Results for point defects in crystals that contain tantalum: distance to the site's neighbours, change in volume per atom and substitution energy

We calculate distance to the site's neighbours, change in volume per atom and substitution energy for 7 point defects in crystals that contain tantalum with SevenNet-l3i5, running SevenNet 0.13.0, and list the results below.

\begin{tabular}{lrrrrr}
\hline
crystal & crystal structure & defect & mean distance to neighbours (Å) & change in volume (\%) & substitution energy (eV) \\
\hline
TaBe2 & cubic Laves & Mo-doped, cell of 24 atoms & 2.731 & -1.39 & -0.7 \\
TaNbC2 & P-6m2 & S-doped, cell of 32 atoms & 2.383 & 2.18 & -0.1 \\
Ta2Cd2O7 & Fd-3m & Bi-doped, cell of 44 atoms & 2.377 & 0.25 & -0.1 \\
TaNO & P2\_1/c & F-doped, cell of 24 atoms & 2.208 & 0.30 & 0.3 \\
TaRuSb & half-Heusler & W-doped, cell of 24 atoms & 2.715 & 0.39 & 1.8 \\
TaAlPb2O6 & P4/mmm & Cl-doped, cell of 30 atoms & 2.752 & 11.70 & 2.7 \\
Ta2O5 & Cmmm & P-doped, cell of 28 atoms & 2.042 & 4.00 & 6.7 \\
\hline
\end{tabular}

For the change in volume per atom, Cl-doped TaAlPb2O6 leads the table with 11.70 %, and Mo-doped TaBe2 comes last with -1.39 %. We see a general tendency for a larger change in volume per atom to go with a higher substitution energy. Compare S-doped TaNbC2 with F-doped TaNO: the change in volume per atom of S-doped TaNbC2 is larger (2.18 % against 0.30 %), and still its substitution energy is lower, at -0.1 eV against 0.3 eV.

Each defect is neutral, and its energy counts atoms exchanged with the pure elements.